For 15 crystals with the rock-salt structure, the table gives the lattice parameter a, elastic constant C44 and Poisson's ratio. The values come from calculations with PET-OMAD-S, carried out in UPET.

```
crystal	a (Å)	C44 (GPa)	Poisson's ratio
BaO	5.5102	34.13	0.2767
SnSb	6.0822	16.45	0.2872
LuS	5.3144	11.40	0.3767
PtSe	5.2115	8.44	0.4049
AlN	4.0471	299.43	0.1594
TlCl	6.3305	1.85	0.3765
PbO	5.1837	30.44	0.2991
ZrN	4.5504	95.85	0.2645
AgBr	5.6761	5.94	0.4130
NiH	3.6701	121.16	0.3095
HfP	5.1839	32.05	0.3147
NiSe	4.8970	15.02	0.3747
SrO	5.1243	51.05	0.2388
TiSi	5.0266	4.05	0.3805
GeC	4.3390	175.60	0.1832
```

Of all crystals in the table, AgBr has the highest Poisson's ratio, at 0.4130. The lowest Poisson's ratio belongs to AlN, at 0.1594. As a rule, a higher elastic constant C44 goes with a lower Poisson's ratio, though the rule need not hold for every pair. One exception is PtSe. Its elastic constant C44 of 8.44 GPa exceeds the 1.85 GPa of TlCl, but its Poisson's ratio (0.4049) is higher than that of TlCl (0.3765). The tendency also fails for NiH and BaO. The elastic constant C44 is higher for NiH (121.16 GPa) than for BaO (34.13 GPa). The Poisson's ratio, by contrast, is higher for NiH (0.3095) than for BaO (0.2767).